### Comparing bulk modulus and shear modulus across crystals that contain iridium

Here we look at 20 crystals that contain iridium. Their bulk modulus and shear modulus were calculated with PET-OMAD-S, using UPET, and are given in the table.

| crystal | bulk modulus (GPa) | shear modulus (GPa) |
|---|---|---|
| Ir3Ru (Cu3Au type) | 373 | 263.19 |
| Rh3Ir (Cu3Au type) | 297 | 196.12 |
| NbIr6Mo (P-6m2) | 340 | 178.67 |
| PtIrW2 (Pmm2) | 327 | 158.03 |
| PdIr (Pmmm) | 263 | 123.67 |
| AgPtIr3 (R3m) | 270 | 122.77 |
| CuIr (R-3m) | 259 | 111.03 |
| Al4RhIr3 (Im-3m) | 219 | 110.62 |
| PdIr (WC type) | 284 | 94.56 |
| Nb2PtIrMo4 (Pm) | 249 | 90.37 |
| PtIrSi2 (Pmc2_1) | 202 | 83.71 |
| Al2Ir (P4/mmm) | 150 | 75.86 |
| IrGe (Pnma) | 183 | 63.36 |
| GaIr (Pnma) | 195 | 63.05 |
| IrSb3 (Im-3) | 100 | 57.32 |
| SrIr2 (cubic Laves) | 157 | 54.41 |
| IrRuMo2Si8 (Cmmm) | 164 | 53.89 |
| Al4CuIr (Pmmn) | 106 | 37.74 |
| CdAgIrSn (P2_1) | 121 | 28.26 |
| Al8Cu3Ir (C222) | 114 | 27.53 |

When we compare the bulk modulus with the shear modulus, we see that a higher bulk modulus usually comes with a higher shear modulus. CdAgIrSn and IrSb3 depart from this pattern. The bulk modulus is higher for CdAgIrSn (121 GPa) than for IrSb3 (100 GPa), yet the shear modulus of CdAgIrSn, at 28.26 GPa, is lower than the 57.32 GPa found for IrSb3. The same thing happens with PdIr (WC type) and PdIr (Pmmm). Even though PdIr (WC type) has the higher bulk modulus, at 284 GPa versus 263 GPa, its shear modulus is lower: 94.56 GPa for PdIr (WC type) and 123.67 GPa for PdIr (Pmmm).